For each of 7 films with (11-20) faces, the file records the density of states near the Fermi level, work function and maximum atomic spin moment as calculated with LDA using GPAW. The crystal structures had been relaxed beforehand with PBE, not with the method used for these calculations.

| crystal | crystal structure | film | DOS within 0.2 eV of the Fermi level (states/eV per atom) | work function (eV) | max. spin moment of an atom (μB) |
|---|---|---|---|---|---|
| TiMnSb2(11-20) | P-3m1 | 8.0 Å | 0.8 | 4.65 | 3.53 |
| AlCo(11-20) | R-3m | 6.8 Å | 1.1 | 4.32 | 0.93 |
| Co3Ag2Rh(11-20) | – | 8 Å, Rh at the surface | 1.4 | 4.84 | 1.94 |
| Co3Ag2Ru(11-20) | – | 8 Å, Ru at the surface | 1.4 | 4.60 | 1.91 |
| Co3Ag2Pd(11-20) | – | 8 Å, Pd at the surface | 1.3 | 4.83 | 1.91 |
| CoAg(11-20) | WC type | 6.8 Å | 1.2 | 4.63 | 1.77 |
| FeCo(11-20) | R-3m | 6.3 Å | 1.3 | 3.87 | 2.80 |

Sorting by work function does not bring the values of maximum atomic spin moment into any recognisable order. The values of maximum atomic spin moment span from 0.93 μB (AlCo(11-20)) up to 3.53 μB (TiMnSb2(11-20)). Although their work function is almost identical, 4.65 eV for TiMnSb2(11-20) and 4.63 eV for CoAg(11-20), the two differ markedly in maximum atomic spin moment: 3.53 μB against 1.77 μB.